The following table holds surface energy and band gap of 17 films that contain sulfur, as computed with PBEsol in VASP 6.6.1.

<table>
<tr><th>crystal</th><th>crystal structure</th><th>film</th><th>surface energy (J/m²)</th><th>band gap (eV)</th></tr>
<tr><td>Ti2FeS4(001)</td><td>C2/m</td><td>10.1 Å</td><td>1.7</td><td>0.000</td></tr>
<tr><td>Pd4S(100)</td><td>P-42_1c</td><td>10.2 Å</td><td>1.7</td><td>0.000</td></tr>
<tr><td>Ti2SO(010)</td><td>Imm2</td><td>12.2 Å</td><td>1.1</td><td>0.000</td></tr>
<tr><td>PdSeS(010)</td><td>P2_1/c</td><td>8.5 Å</td><td>0.6</td><td>0.000</td></tr>
<tr><td>NiS(001)</td><td>rock salt</td><td>9.3 Å</td><td>0.6</td><td>0.000</td></tr>
<tr><td>SnPb4Te3S2(11-20)</td><td>R-3m</td><td>6.6 Å</td><td>0.5</td><td>0.000</td></tr>
<tr><td>Li3PS4(100)</td><td>I-42m</td><td>5.5 Å</td><td>0.5</td><td>2.683</td></tr>
<tr><td>CsAg3S2(100)</td><td>C2/m</td><td>14.6 Å</td><td>0.5</td><td>0.462</td></tr>
<tr><td>Zn2CdSeS2(100)</td><td>Imm2</td><td>3.9 Å</td><td>0.4</td><td>2.323</td></tr>
<tr><td>GeS(11-20)</td><td>R3m</td><td>16.9 Å</td><td>0.3</td><td>0.562</td></tr>
<tr><td>Cd2SeS(110)</td><td>P4/mmm</td><td>13.8 Å</td><td>0.3</td><td>0.000</td></tr>
<tr><td>Be2Cd3TeS4(100)</td><td>I-4m2</td><td>3.9 Å</td><td>0.3</td><td>1.303</td></tr>
<tr><td>Ge5Te2Se2S(010)</td><td>Cm</td><td>4.0 Å</td><td>0.2</td><td>1.333</td></tr>
<tr><td>Pb2TeS(010)</td><td>C2/m</td><td>4.4 Å</td><td>0.2</td><td>1.482</td></tr>
<tr><td>MgPbS2(010)</td><td>Pmmn</td><td>17.1 Å</td><td>0.2</td><td>1.354</td></tr>
<tr><td>BaZrS3(11-20)</td><td>P3m1</td><td>6.7 Å</td><td>0.2</td><td>1.826</td></tr>
<tr><td>TlBS3(010)</td><td>P2_1/c</td><td>5.9 Å</td><td>0.1</td><td>2.082</td></tr>
</table>

The table shows the surface energy mostly running against the band gap: larger band gap, lower surface energy. Li3PS4(100) and Ge5Te2Se2S(010) do not fit the tendency. With the larger band gap (2.683 eV against 1.333 eV), Li3PS4(100) still has the higher surface energy (0.5 J/m² against 0.2 J/m²). Likewise, the comparison of CsAg3S2(100) with Cd2SeS(110) runs against the tendency. CsAg3S2(100) has the larger band gap, 0.462 eV compared with 0.000 eV, but its surface energy of 0.5 J/m² is higher than the 0.3 J/m² we compute for Cd2SeS(110).